## Crystals that contain nickel: densities

Below are 9 crystals that contain nickel with their densities. The values come from EAM calculations in LAMMPS 22 Jul 2025. The mean atomic mass is not a calculated result. It follows from the formula.

| crystal | density (g/cm³) | mean atomic mass (u) |
|---|---|---|
| CoNiPdPt (P2/m) | 13.5 | 104.78 |
| FeCoNi4Pt2 (Pmmm) | 13.3 | 92.46 |
| NiCu2Ag (P3m1) | 9.1 | 73.41 |
| CoNi2Cu3 (Pmmm) | 8.9 | 61.16 |
| CoNi (NiAs type) | 8.9 | 58.81 |
| ZrNi5 (F-43m) | 8.8 | 64.11 |
| FeCo2Ni (I-4m2) | 8.6 | 58.10 |
| FeCoNi (P3m1) | 8.6 | 57.82 |
| Fe4Ni (Fmmm) | 8.2 | 56.41 |

- Of all the entries, CoNiPdPt has the highest density, at 13.5 g/cm³. The lowest is that of Fe4Ni, at 8.2 g/cm³.
- On the whole, the mean atomic mass is higher where the density is higher.
- CoNi and ZrNi5 go against this: CoNi has the higher density (8.9 g/cm³ against 8.8 g/cm³), yet its mean atomic mass is lower (58.81 u against 64.11 u).
- Density is the mean atomic mass divided by the volume per atom. With mass in u and volume in Å³, multiplying by 1.6605 gives g/cm³.